### Calculated distance to the site's neighbours, substitution energy and change in volume per atom for cadmium-doped crystals

Calculated values of the distance to the site's neighbours, substitution energy and change in volume per atom for 13 cadmium-doped crystals are collected in the table. The calculations used PBEsol in the unnamed plane-wave code.

| crystal | crystal structure | defect | mean distance to neighbours (Å) | substitution energy (eV) | change in volume (%) |
|---|---|---|---|---|---|
| GaInSb2 | R3m | Cd-doped, cell of 32 atoms | 2.74 | 0.35 | −0.493 |
| Ga5InBAs7 | R3m | Cd-doped, cell of 56 atoms | 2.56 | 0.45 | −0.364 |
| GaIn2AsP2 | Cm | Cd-doped, cell of 36 atoms | 2.54 | 0.81 | −0.290 |
| InAgS2 | I-42d | Cd-doped, cell of 32 atoms | 2.51 | 0.86 | −0.361 |
| AlRu | CsCl type | Cd-doped, cell of 32 atoms | 2.71 | 0.93 | 1.408 |
| GaAlAs2 | P3m1 | Cd-doped, cell of 48 atoms | 2.57 | 1.14 | 0.728 |
| FeNi3 | Cu3Au type | Cd-doped, cell of 32 atoms | 2.57 | 1.36 | 2.465 |
| Al2Ru | I4/mmm | Cd-doped, cell of 48 atoms | 2.84 | 1.94 | 0.912 |
| W | bcc | Cd-doped, cell of 32 atoms | 2.79 | 2.06 | 0.457 |
| AlNi | CsCl type | Cd-doped, cell of 32 atoms | 2.63 | 2.53 | 2.972 |
| CoSi2 | fluorite | Cd-doped, cell of 48 atoms | 2.58 | 3.82 | 2.679 |
| NbN | NiAs type | Cd-doped, cell of 36 atoms | 2.32 | 4.71 | 1.059 |
| WSi2 | I4/mmm | Cd-doped, cell of 48 atoms | 2.71 | 4.82 | 1.381 |

- In most cases, a crystal with a higher substitution energy also has a larger change in volume per atom.
- Compare Cd-doped W with Cd-doped AlRu. The substitution energy of Cd-doped W is higher (2.06 eV against 0.93 eV), while its change in volume per atom is smaller (0.457 % against 1.408 %).
- Looking at the substitution energy column, the highest value belongs to Cd-doped WSi2 (4.82 eV) and the lowest to Cd-doped GaInSb2 (0.35 eV).
- For the 4 crystals that contain indium, the substitution energy averages 0.62 eV. The other crystals average 2.59 eV.

Here the defects are treated as neutral, with their energies given for exchange of atoms with the pure elements.